# Formation energy, mean nearest-neighbour distance, density and band gap of crystals of space group R3 that contain oxygen: calculated values

For 11 crystals of space group R3 that contain oxygen, the formation energy, mean nearest-neighbour distance, density and band gap were calculated with PBEsol, using the unnamed code. The results are collected in the following table. Whether every one of these crystals could be made was not settled by such calculations. Some were known only on paper.

| crystal | formation energy (eV/atom) | mean nearest-neighbour distance (Å) | density (g/cm³) | band gap (eV) |
|---|---|---|---|---|
| Y2Sc4O9 | -3.549 | 2.091 | 4.74 | 3.7 |
| SrZnSn2O6 | -1.913 | 2.085 | 6.30 | 1.7 |
| Lu3Ga4InO12 | -2.379 | 2.010 | 7.83 | 2.5 |
| LuGa4In3O12 | -1.912 | 2.006 | 7.08 | 1.9 |
| Zn3TeO6 | -1.312 | 1.966 | 6.49 | 1.2 |
| Mg2CdCo3O6 | -1.299 | 1.965 | 4.95 | 0.0 |
| GaFe2BiO6 | -1.332 | 1.962 | 7.57 | 0.0 |
| InNi2AsO6 | -1.126 | 1.926 | 6.55 | 0.2 |
| ScAl2RuO6 | -2.523 | 1.903 | 5.05 | 0.0 |
| Mn2FeCuO6 | -1.438 | 1.880 | 5.73 | 0.2 |
| InNi2PO6 | -1.337 | 1.824 | 6.21 | 0.9 |

As a tendency, the band gap increased along with the mean nearest-neighbour distance across the table. One exception was Mg2CdCo3O6: its mean nearest-neighbour distance was larger than that of InNi2PO6 (1.965 Å against 1.824 Å), yet its band gap, 0.0 eV, was smaller than the 0.9 eV of InNi2PO6. The mean nearest-neighbour distance of Y2Sc4O9, 2.091 Å, lay close to that of SrZnSn2O6, 2.085 Å. Their band gap, on the other hand, was clearly different: 3.7 eV against 1.7 eV.